# Densities of states near the Fermi level of crystals of space group P3m1

The 7 crystals of space group P3m1 in the table below were treated with PBEsol in GPAW, and their calculated densities of states near the Fermi level are listed. The crystal structures used in these calculations had previously been relaxed with rVV10. The mean atomic mass given in the table is derived from the composition alone and is not a result of the calculations.

| crystal | DOS within 0.2 eV of the Fermi level (states/eV per atom) | mean atomic mass (u) |
|---|---|---|
| ReWTe2Se2 | 0.582 | 130.5 |
| WSnTe2Se2 | 0.355 | 119.3 |
| Si3SnPbC3 | 0.226 | 55.8 |
| TaSi4Ge2C3 | 0.306 | 47.5 |
| Al2InP3 | 0.371 | 43.6 |
| Si3GeSnC3 | 0.230 | 39.0 |
| TiSi3SnC3 | 0.360 | 35.9 |

ReWTe2Se2 shows the highest density of states near the Fermi level (0.582 states/eV per atom) and Si3SnPbC3 the lowest (0.226 states/eV per atom). The density of states near the Fermi level gives no useful indication of the mean atomic mass for the crystals listed here.